What follows is a set of 9 crystals of space group Pmm2 that contain oxygen, with the mean nearest-neighbour distance and maximum zone-centre phonon frequency without LO shift of each worked out by calculation with SevenNet-l3i5 in SevenNet.

```
crystal     mean nearest-neighbour distance (Å)  max. phonon at Γ, no LO shift (cm⁻¹)
ReW3O12                                   1.902                                943.04
Ca2NbBiO6                                 2.071                                795.65
BaZrHfPbO6                                2.200                                742.02
KLaHf2O6                                  2.187                                739.72
BaSrTiSnO6                                2.134                                729.17
BaSrZr2O6                                 2.239                                720.22
HfTi2Pb3O9                                2.034                                704.36
SrZr2SnO6                                 2.144                                689.72
Sc2SnPbO6                                 2.081                                612.35
```

There is no obvious pattern linking the mean nearest-neighbour distance to the maximum zone-centre phonon frequency without LO shift in this set. Although Ca2NbBiO6 and Sc2SnPbO6 barely differ in mean nearest-neighbour distance (2.071 Å and 2.081 Å), their maximum zone-centre phonon frequency without LO shift is clearly different (795.65 cm⁻¹ and 612.35 cm⁻¹).